## Crystals of space group P-43m that contain tellurium and their lattice parameter a and maximum zone-centre phonon frequency without LO shift

Listed here are 9 crystals of space group P-43m that contain tellurium with their lattice parameter a and maximum zone-centre phonon frequency without LO shift. All values were calculated with PET-OMAD-S in UPET 0.3.1.

| crystal | a (Å) | max. phonon at Γ, no LO shift (cm⁻¹) |
|---|---|---|
| BaLi3GaTe4 | 6.6429 | 346.43 |
| Hg4TeSe3 | 6.2326 | 161.34 |
| CaLi3GaTe4 | 6.4025 | 390.82 |
| Na2Zn3Te4 | 6.4328 | 272.62 |
| Cd4TeSe3 | 6.1870 | 176.55 |
| Na2Ca3Te4 | 7.1494 | 225.57 |
| SrLi3GaTe4 | 6.5197 | 367.81 |
| Li3GaPbTe4 | 6.5129 | 318.50 |
| Na2Mg3Te4 | 6.6978 | 272.36 |

Among these crystals, the highest maximum zone-centre phonon frequency without LO shift belongs to CaLi3GaTe4, at 390.82 cm⁻¹, and the lowest to Hg4TeSe3, at 161.34 cm⁻¹. Sorting the entries by lattice parameter a gives no recognizable pattern in the maximum zone-centre phonon frequency without LO shift.

These results say nothing about whether each crystal can be made. Several exist only on paper.